Below you find the Fermi velocity and density of states near the Fermi level of 10 crystals of two elements. None of these values were measured. They were calculated with revPBE in Quantum ESPRESSO. Keep in mind how the structures were prepared. They were relaxed earlier with PBE. The mean atomic mass is not a calculated result. It follows directly from the chemical formula.

```
crystal	structure	mean Fermi velocity (×10⁵ m/s)	DOS within 0.2 eV of the Fermi level (states/eV per atom)	mean atomic mass (u)
NaS	zinc blende	1.13	3.06	27.5
NaS	P6_3/mmc	1.21	2.05	27.5
TiS	NiAs type	2.67	0.62	40.0
MnNi3	Cu3Au type	2.79	0.95	57.8
IrRu	Pmmn	5.07	0.92	146.6
IrRu	R-3m	6.78	0.93	146.6
NbN	rock salt	8.62	0.46	53.5
YC2	I4/mmm	9.18	0.26	37.6
TaC	rock salt	9.46	0.32	96.5
HfN	rock salt	10.58	0.31	96.2
```

A pattern appears when we sort by density of states near the Fermi level. As the density of states near the Fermi level becomes higher, the Fermi velocity mostly becomes lower. Some crystals may break the pattern. The trend has exceptions, and IrRu (R-3m) and TiS are one example. IrRu (R-3m) has a higher density of states near the Fermi level than TiS (0.93 states/eV per atom versus 0.62 states/eV per atom). Still, the Fermi velocity of IrRu (R-3m) is higher (6.78 ×10⁵ m/s versus 2.67 ×10⁵ m/s). Let us compare averages. The 3 crystals that contain sulfur have a mean density of states near the Fermi level of 1.91 states/eV per atom. The rest have a mean density of states near the Fermi level of 0.59 states/eV per atom.